Summary of Young's modulus and mean nearest-neighbour distance across crystals of four elements

For 6 crystals of four elements, the table lists Young's modulus and mean nearest-neighbour distance. These are calculated values, obtained with r2SCAN in VASP 6.6.1.

\begin{tabular}{lrr}
\hline
crystal & Young's modulus (GPa) & mean nearest-neighbour distance (Å) \\
\hline
Sc2AlGaN4 (P2/m) & 348 & 2.131 \\
ZrTiAl4O10 (Amm2) & 232 & 1.866 \\
In4GeP2Te (I-42m) & 68 & 2.627 \\
GaInAg2S4 (I-42m) & 50 & 2.383 \\
Cs2AgAsBr6 (Fm-3m) & 31 & 2.923 \\
Mg4AsBr4Cl (P-6) & 30 & 2.578 \\
\hline
\end{tabular}

Of all the crystals here, Sc2AlGaN4 has the highest Young's modulus (348 GPa) and Mg4AsBr4Cl the lowest (30 GPa). The table suggests that the mean nearest-neighbour distance tends to be smaller in crystals whose Young's modulus is higher, at least as a rule. The trend breaks down for Sc2AlGaN4 and ZrTiAl4O10. Although Sc2AlGaN4 has the higher Young's modulus of the two (348 GPa and 232 GPa), its mean nearest-neighbour distance is larger than that of ZrTiAl4O10 (2.131 Å and 1.866 Å).